### Crystals of space group Cm: band gap and formation energy

For 8 crystals of space group Cm we computed the band gap and formation energy at the r2SCAN level in GPAW. The results are given in the following table. Unlike the other columns, the mean atomic mass is simply worked out from the formula.

```
crystal       mean atomic mass (u)  band gap (eV)  formation energy (eV/atom)
Nb3V2N5                         45           0.00                       -1.29
SiGe4Sn5                        91           0.00                        0.07
GeSnSb2Te4Se                   114           0.00                       -0.11
Ta2AsP                         117           0.00                       -0.82
ZrW3Si4Ge                       92           0.00                       -0.07
In2SbAs                        107           0.00                       -0.29
Hf8C3N3                        108           0.00                       -1.31
Zn3HgTe4                       113           1.08                       -0.47
```

We see no clear link between the mean atomic mass and the formation energy for these crystals. If we take only the 3 crystals that contain germanium, the mean formation energy is -0.04 eV/atom. For the rest it is -0.84 eV/atom.